### Mean nearest-neighbour distance and band gap of films that contain zinc

The table lists mean nearest-neighbour distance and band gap for 16 films that contain zinc, calculated with PBE in GPAW.

| crystal | crystal structure | film | mean nearest-neighbour distance (Å) | band gap (eV) |
|---|---|---|---|---|
| MgZnO2(11-20) | R3m | 8.2 Å | 1.94 | 1.9 |
| ZnSnO3(001) | C2/m | 6.0 Å | 1.95 | 1.9 |
| ZnCdO2(11-20) | R3m | 5.1 Å | 1.96 | 1.1 |
| MgZnF4(100) | P-42_1m | 9.5 Å | 1.99 | 4.5 |
| Mg2ZnO3(001) | Immm | 4.5 Å | 2.10 | 0.4 |
| ZnHgS2(11-20) | R3m | 4.0 Å | 2.34 | 1.9 |
| ZnAs(010) | Pbca | 7.3 Å | 2.46 | 1.1 |
| Li2Zn2AsP(11-20) | R3m | 6.2 Å | 2.46 | 0.7 |
| MgZnSe2(11-20) | R3m | 8.3 Å | 2.46 | 2.2 |
| Li3Zn4Pd(111) | – | 14 Å, Pd at the surface | 2.53 | 0.0 |
| ZnHg2(0001) | – | 7 Å, Hg at the surface | 2.63 | 0.0 |
| Zn3Cd2Ag(11-20) | – | 9 Å, Ag at the surface | 2.68 | 0.0 |
| ZnCd2Te3(100) | I-4m2 | 9.1 Å | 2.72 | 1.4 |
| Zn3Ge(100) | I4/mmm | 6.0 Å | 2.75 | 0.0 |
| KZn2Ga2(100) | P4/nmm | 6.7 Å | 2.75 | 0.0 |
| Sc3Zn2Ag4(001) | – | 14 Å, Zn at the surface | 2.91 | 0.0 |

Crystals with a larger band gap mostly have a smaller mean nearest-neighbour distance. MgZnSe2(11-20) and ZnCdO2(11-20) go against this: MgZnSe2(11-20) has the larger band gap (2.2 eV against 1.1 eV), yet its mean nearest-neighbour distance is larger, 2.46 Å against 1.96 Å. Of all entries, Sc3Zn2Ag4(001) reaches the largest mean nearest-neighbour distance (2.91 Å), while MgZnO2(11-20) has the smallest (1.94 Å).